In the table that follows, 7 crystals of two elements are listed together with their density and volume per atom. These values were not measured but calculated, with PBE in VASP 6.6.1. The mean atomic mass was derived from the formula of each crystal rather than from the calculations.

| crystal | structure | mean atomic mass (u) | density (g/cm³) | volume per atom (Å³) |
|---|---|---|---|---|
| Sc3Ta | P6_3/mmc | 79 | 5.93 | 22.1 |
| CaZr3 | Cu3Au type | 78 | 5.17 | 25.2 |
| CuAs3 | Cu3Au type | 72 | 6.73 | 17.8 |
| Si4Sn | R-3m | 46 | 3.78 | 20.3 |
| NaF | NiAs type | 21 | 2.65 | 13.1 |
| CaB3 | P6_3/mmc | 18 | 2.65 | 11.4 |
| KC8 | P4/mmm | 15 | 2.93 | 8.5 |

Of all the crystals listed, CaZr3 had the largest volume per atom and KC8 the smallest. Where the volume per atom was larger, the mean atomic mass was mostly higher too. This did not hold for CaZr3 and Sc3Ta. The volume per atom of CaZr3 was larger (25.2 Å³ against 22.1 Å³), while its mean atomic mass was lower (78 u against 79 u).

As a rule, PBE yields slightly too large volumes and hence slightly too low densities.